## Outward shift of the neighbours and maximum shift of a host atom for a set of point defects in crystals that contain aluminium

The outward shift of the neighbours and maximum shift of a host atom of 9 point defects in crystals that contain aluminium were obtained from SevenNet-l3i5 calculations run in SevenNet, and the results are tabulated here.

| crystal | crystal structure | defect | mean outward shift of neighbours (Å) | max. shift of a host atom (Å) |
|---|---|---|---|---|
| Al3Ga5As8 | P3m1 | Ga-on-Al antisite (site 3 of 3), cell of 48 atoms | 0.006 | 0.01 |
| Al5Co4Ni | P4/m | Al vacancy (8-fold site), cell of 29 atoms | −0.027 | 0.04 |
| Hf2Al4C5 | R-3m | C vacancy (next to 6 Hf), cell of 32 atoms | 0.117 | 0.12 |
| Sc4AlIn2N7 | R3m | N vacancy (site 4 of 7), cell of 41 atoms | 0.144 | 0.15 |
| AlIn4AsP4 | R3m | Al-on-P antisite (site 1 of 4), cell of 30 atoms | 0.141 | 0.20 |
| Sr11Al4In3 | Fm-3m | Sr vacancy (14-fold site), cell of 35 atoms | 0.044 | 0.27 |
| Al2InN3 | Cmc2_1 | In vacancy, cell of 47 atoms | 0.227 | 0.34 |
| LiAlSi | P4/nmm | Li-on-Si antisite, cell of 24 atoms | 0.096 | 0.35 |
| GaAl3N4 | Pm-3m | N vacancy (next to 4 Al and 2 Ga), cell of 31 atoms | −0.054 | 0.76 |

Sorting the crystals by maximum shift of a host atom did not bring the outward shifts of the neighbours into any clear order.